This covers 11 crystals that contain ruthenium. For each one the table gives density and volume per atom, calculated with PBEsol in Quantum ESPRESSO.

| crystal | density (g/cm³) | volume per atom (Å³) |
|---|---|---|
| RuN (P-62m) | 9.12 | 10.48 |
| AlRu2Si (P4/mmm) | 8.48 | 12.59 |
| CuRuSi2 (P4/mmm) | 7.27 | 12.61 |
| Sr3TiRuO7 (I4mm) | 5.70 | 12.71 |
| Al6NiCu2Ru3 (Cmmm) | 7.00 | 12.86 |
| PdRu3 (Cu3Au type) | 12.50 | 13.60 |
| CoNiRu2Si8 (R3m) | 5.50 | 13.70 |
| PtRuSiGe (Pmc2_1) | 11.30 | 14.59 |
| Ti3TaNbRu5 (Pm) | 10.46 | 14.65 |
| Ti2CoRuSb2 (R3m) | 7.84 | 17.63 |
| LaRu4Sb12 (Im-3) | 8.35 | 23.44 |

Sorting by volume per atom doesn't put the densities in any clear order. Density is mass per atom over volume per atom. I use u and Å³, and multiply by 1.6605 to get g/cm³.